Crystals of space group P1 that contain tellurium: band gap and volume per atom

For 8 crystals of space group P1 that contain tellurium, we calculated the band gap and volume per atom with PBEsol in VASP 6.6.1, and the results are gathered in the table below.

| crystal | band gap (eV) | volume per atom (Å³) |
|---|---|---|
| GaIn3Te3Se | 0.000 | 26.98 |
| Sc2TeSeO | 0.000 | 19.41 |
| ZnHg5Te6 | 0.348 | 29.24 |
| In4Cu4Te3SeS4 | 0.000 | 24.23 |
| Mg4Te2SeS | 1.926 | 28.45 |
| ZnHg4Te5 | 0.000 | 33.16 |
| Te5Se | 0.000 | 30.59 |
| Sn2Sb2Te5 | 0.000 | 32.32 |

For the volume per atom, the two extremes are ZnHg4Te5, at 33.16 Å³, and Sc2TeSeO, at 19.41 Å³. If we compare the band gap with the volume per atom, no consistent pattern appears for these crystals. As a rule, band gaps from PBEsol come out smaller than those found by measurement.